**Calculated mean nearest-neighbour distance, Debye temperature and longitudinal speed of sound for crystals of space group I4/m**

The following mean nearest-neighbour distance, Debye temperature and longitudinal speed of sound of 14 crystals of space group I4/m were calculated with SevenNet 0.13.0 at the SevenNet-l3i5 level.

```
crystal    mean nearest-neighbour distance (Å)  elastic Debye temperature (K)  longitudinal speed of sound (km/s)
VW4N5                                   2.0661                            292                                 5.0
Mg4VO5                                  2.1168                            724                                 8.1
Nb4VN5                                  2.1230                            490                                 7.2
Zr4CrN5                                 2.2115                            536                                 7.0
CoNi4                                   2.4758                            494                                 6.2
Mg5TeS4                                 2.5416                            420                                 6.0
Ti5Se4                                  2.5827                            313                                 4.8
Ba4CaO5                                 2.6010                            317                                 4.7
Ru4W                                    2.7193                            346                                 5.5
Co2NiPt12                               2.7210                            274                                 4.4
CoNi2Pt12                               2.7251                            264                                 4.3
Hf5Se4                                  2.7589                            221                                 3.5
Zr5Se4                                  2.7733                            265                                 4.2
CdSn4Se5                                2.9154                            205                                 3.5
```

A higher Debye temperature generally goes with a higher longitudinal speed of sound across these crystals. The tendency does not hold for Ba4CaO5 and VW4N5. With a higher Debye temperature (317 K against 292 K), Ba4CaO5 still has a lower longitudinal speed of sound (4.7 km/s against 5.0 km/s).